Results for crystals of space group P321: lattice parameter a, shear modulus, density and bulk modulus

The table below lists lattice parameter a, shear modulus, density and bulk modulus for 7 crystals of space group P321. All values were calculated with PET-OMat-S in UPET.

| crystal | a (Å) | shear modulus (GPa) | density (g/cm³) | bulk modulus (GPa) |
|---|---|---|---|---|
| LiCu2H6 | 4.300 | 34 | 3.645 | 59.6 |
| LiIn2H6 | 5.124 | 9 | 3.733 | 29.8 |
| Al10WMo | 4.891 | 101 | 4.943 | 142.6 |
| Ta3Nb3Co2S12 | 5.784 | 64 | 6.470 | 79.6 |
| Ta5NbCo2S12 | 5.773 | 65 | 7.362 | 79.7 |
| LiAu2H6 | 4.716 | 26 | 7.964 | 49.2 |
| Fe4Co3Ni3Pd2 | 4.392 | 93 | 9.587 | 174.4 |

The bulk modulus ranges from 29.8 GPa for LiIn2H6 to 174.4 GPa for Fe4Co3Ni3Pd2. In most cases, a higher shear modulus goes with a higher bulk modulus.

Al10WMo and Fe4Co3Ni3Pd2 do not fit. With 101 GPa against 93 GPa, Al10WMo has the higher shear modulus. Its bulk modulus, 142.6 GPa, is nonetheless lower than that of Fe4Co3Ni3Pd2, 174.4 GPa. The 3 crystals that contain hydrogen have a mean bulk modulus of 46.2 GPa. The others average 119.1 GPa.